Below are lattice parameter a, formation energy and density of 10 crystals of the NiAs type. None of the values is measured. They were computed in VASP with LDA. The mean atomic mass is not a calculated result. It follows from the formula.

```
crystal	a (Å)	mean atomic mass (u)	formation energy (eV/atom)	density (g/cm³)
InN	3.23	64	0.1387	8.5
BN	2.47	12	0.1347	3.9
RuSi	3.30	65	-0.4017	7.7
PdSi	3.63	67	-0.4736	7.4
CoS	3.29	45	-0.5643	6.5
InI	4.49	121	-0.6102	5.4
TiSe	3.34	63	-1.2490	6.5
HfSe	3.39	129	-1.2491	11.7
ZrSe	3.46	85	-1.4560	7.4
LuSe	3.73	127	-1.6944	10.0
```

- At the top of the lattice parameter a range is InI, with 4.49 Å. At the bottom is BN, with 2.47 Å.
- The mean atomic mass and the lattice parameter a tend to rise together. Crystals with a higher mean atomic mass mostly have a larger lattice parameter a.
- Compare HfSe with PdSi. The mean atomic mass of HfSe is higher, at 129 u against 67 u. The lattice parameter a of HfSe is smaller, at 3.39 Å against 3.63 Å. This breaks the trend.

LDA typically underestimates volumes a little. This makes densities slightly high.